I've put the minimum direct gaps of 8 crystals of space group Cm into the table below. The figures come from PBE0@PBE calculations run in GPAW. I should mention that the crystal structures were relaxed beforehand with PBEsol, not with the method used here. The mean atomic mass isn't a calculated result, of course: it follows directly from the formula.

<table>
<tr><th>crystal</th><th>minimum direct gap (eV)</th><th>mean atomic mass (u)</th></tr>
<tr><td>AlGa2InSe6</td><td>1.747</td><td>76</td></tr>
<tr><td>Ga5As3P2</td><td>2.442</td><td>64</td></tr>
<tr><td>AlGaIn3As5</td><td>1.447</td><td>82</td></tr>
<tr><td>MgHfAl4N6</td><td>5.910</td><td>33</td></tr>
<tr><td>AlGa5P6</td><td>3.252</td><td>47</td></tr>
<tr><td>AlGa2InO6</td><td>4.365</td><td>38</td></tr>
<tr><td>AlGa2InS6</td><td>3.008</td><td>47</td></tr>
<tr><td>Nb2B2SO7</td><td>3.227</td><td>29</td></tr>
</table>

Broadly, the higher the mean atomic mass, the smaller the minimum direct gap, though the rule is not strict. Take AlGa2InO6 and Nb2B2SO7, which do not fit: the mean atomic mass of AlGa2InO6 is higher (38 u, against 29 u for Nb2B2SO7), whilst its minimum direct gap is larger (4.365 eV, against 3.227 eV).

Calculations of this kind can't tell us whether all of these crystals can actually be made, and some of them exist only on paper.